The following table covers 8 phosphorus-doped crystals. It shows their calculated density of states near the Fermi level and substitution energy, obtained with PBE in CP2K.

<table>
<tr><th>crystal</th><th>crystal structure</th><th>defect</th><th>DOS within 0.4 eV of the Fermi level (states/eV per atom)</th><th>substitution energy (eV)</th></tr>
<tr><td>ZrHfN2</td><td>P-1</td><td>P-doped, cell of 32 atoms</td><td>0.322</td><td>3.132</td></tr>
<tr><td>CoPdO2</td><td>R-3m</td><td>P-doped, cell of 28 atoms</td><td>0.514</td><td>2.908</td></tr>
<tr><td>NbMo2CN2</td><td>P3m1</td><td>P-doped, cell of 24 atoms</td><td>0.352</td><td>1.080</td></tr>
<tr><td>Ti3NbC4</td><td>R-3m</td><td>P-doped, cell of 32 atoms</td><td>0.269</td><td>0.829</td></tr>
<tr><td>LaSe</td><td>rock salt</td><td>P-doped, cell of 32 atoms</td><td>0.520</td><td>0.341</td></tr>
<tr><td>NiAsSe</td><td>P2_13</td><td>P-doped, cell of 24 atoms</td><td>0.495</td><td>0.121</td></tr>
<tr><td>Ta2Si3C5</td><td>R3m</td><td>P-doped, cell of 30 atoms</td><td>0.229</td><td>-0.509</td></tr>
<tr><td>Ta2Si</td><td>antifluorite</td><td>P-doped, cell of 24 atoms</td><td>0.673</td><td>-0.632</td></tr>
</table>

The substitution energy and the density of states near the Fermi level show no clear relation in this table. The highest substitution energy in this set belongs to P-doped ZrHfN2, and the lowest substitution energy belongs to P-doped Ta2Si. Their values are 3.132 eV and -0.632 eV.